### Table of density and formation energy: crystals that contain antimony

For 12 crystals that contain antimony I calculated the density and formation energy with SevenNet-0, using SevenNet. The results are in the table.

| crystal | structure | density (g/cm³) | formation energy (eV/atom) |
|---|---|---|---|
| Co2SbAs | Cm | 8.434 | -0.24 |
| SrDyCdSbO6 | F-43m | 6.615 | -2.15 |
| Ag6SbAsO8 | P23 | 6.475 | -0.63 |
| B2SbAs | P3m1 | 5.597 | 0.18 |
| GaIn4Sb3As2 | I-4m2 | 5.364 | -0.15 |
| Ba2LiSbO4 | P4/mmm | 4.959 | -1.89 |
| AlGa5Sb5P | Cm | 4.940 | -0.17 |
| Al3InSbAs3 | Ima2 | 4.250 | -0.35 |
| AlGaSbP | P3m1 | 4.209 | -0.30 |
| Al3GaSb2As2 | P3m1 | 4.204 | -0.29 |
| AlSb | wurtzite | 4.082 | -0.19 |
| Al2SbP | Ima2 | 3.459 | -0.35 |

I see no clear relation between density and formation energy in this table. Mean density: 4.191 g/cm³ for the 6 crystals that contain aluminium, 6.241 g/cm³ for the others. The density ranges from 3.459 g/cm³ for Al2SbP to 8.434 g/cm³ for Co2SbAs.